The band gap and volume per atom listed here for 12 crystals that contain cadmium are calculated values. We obtained them with RPBE in VASP.

| crystal | band gap (eV) | volume per atom (Å³) |
|---|---|---|
| CdF2 (fluorite) | 2.9 | 14.5 |
| CdS (P6_3mc) | 1.2 | 27.2 |
| Mg2CdO3 (P3m1) | 1.1 | 14.1 |
| Mg2CdHgSe4 (Pmm2) | 1.0 | 29.6 |
| CdSnP2 (I-42d) | 0.2 | 27.0 |
| Zn2CdO3 (P3m1) | 0.2 | 14.3 |
| Zn2CdSb2P4 (P-42m) | 0.0 | 25.8 |
| CdGeAsN (P3m1) | 0.0 | 21.0 |
| CdCu2O3 (P3m1) | 0.0 | 13.9 |
| HgCdSe2 (P3m1) | 0.0 | 31.7 |
| Ti2CdN2 (P4mm) | 0.0 | 17.2 |
| CdCuS2 (P-4m2) | 0.0 | 22.5 |

Sorting by volume per atom does not put the crystals in any recognisable order of band gap. Of the crystals listed, HgCdSe2 has the largest volume per atom (31.7 Å³) and CdCu2O3 the smallest (13.9 Å³). With RPBE, calculated band gaps tend to come out smaller than measured values. Whether all of these crystals can be made is not something these calculations show. A few of them exist only on paper.